# Summary of band gaps for crystals that contain oxygen

The table below lists the band gaps of 11 crystals that contain oxygen, as calculated with LDA+U in VASP 6.6.1. The calculations were performed on structures that had been relaxed beforehand with r2SCAN. It should be kept in mind that the mean atomic mass follows from the composition and was not calculated.

```
crystal        structure  mean atomic mass (u)  band gap (eV)
CdWPb2O6            Imm2                  80.7           2.72
HfWO4            P-42_1m                  71.1           0.00
HfSnO4                Cm                  60.2           2.62
Sr2WMoO6           Fm-3m                  55.1           0.00
Sr2NiWO6           Fm-3m                  51.4           2.74
HfTiO4                Cm                  48.4           3.59
BaTiO3              Amm2                  46.6           2.64
Ti2NbWO8              Cm                  41.7           0.00
V2WMoO10             P-4                  38.7           1.45
Ca2TiVO6          P4/mmm                  27.5           0.00
Ti3Cu2P6TeO24         R3                  26.9           1.49
```

Despite closely similar values of band gap (2.72 eV for CdWPb2O6, 2.74 eV for Sr2NiWO6), the mean atomic mass is 80.7 u for CdWPb2O6 and 51.4 u for Sr2NiWO6. The band gap and the mean atomic mass of these crystals do not appear to be related in any clear way.